## Computed maximum shift of a host atom and defect formation energy for nitrogen vacancies

Calculated with PET-OMAD-S in UPET, the maximum shift of a host atom and defect formation energy of 9 nitrogen vacancies are collected in the table below.

```
crystal    crystal structure                                                    defect  max. shift of a host atom (Å)  defect formation energy (eV)
Si2GeN4                  R3m                 N vacancy (site 3 of 4), cell of 27 atoms                           0.05                         4.365
YScGaN3                 P3m1        N vacancy (next to 3 Sc and 3 Y), cell of 23 atoms                           0.07                         4.293
ScHf6N8                Fm-3m                 N vacancy (5-fold site), cell of 59 atoms                           0.12                         3.699
Zr2Hf3N5                Immm                 N vacancy (site 2 of 3), cell of 29 atoms                           0.03                         3.296
ZrHfTiN3                P3m1       N vacancy (next to 3 Hf and 3 Ti), cell of 23 atoms                           0.08                         3.150
Ti2VCN2                 P3m1                N vacancy (next to 6 Ti), cell of 23 atoms                           0.06                         2.834
Ti2TaWN2                P4mm  N vacancy (next to 4 Ta, 1 Ti and 1 W), cell of 23 atoms                           0.35                         2.539
WMo3N4                 P-6m2                N vacancy (next to 6 Mo), cell of 31 atoms                           0.05                         1.687
TaW2Mo2N5              P-6m2                 N vacancy (next to 6 W), cell of 39 atoms                           0.05                         0.655
```

The largest maximum shift of a host atom in the table belongs to the N vacancy in Ti2TaWN2 (0.35 Å), the smallest to the N vacancy in Zr2Hf3N5 (0.03 Å). No clear link between the maximum shift of a host atom and the defect formation energy appears among these crystals. Averaged over the 3 crystals that contain titanium, the maximum shift of a host atom comes to 0.16 Å. For the others the mean is 0.06 Å.

For the defects, which are neutral, the energies assume that atoms are exchanged with the pure elements.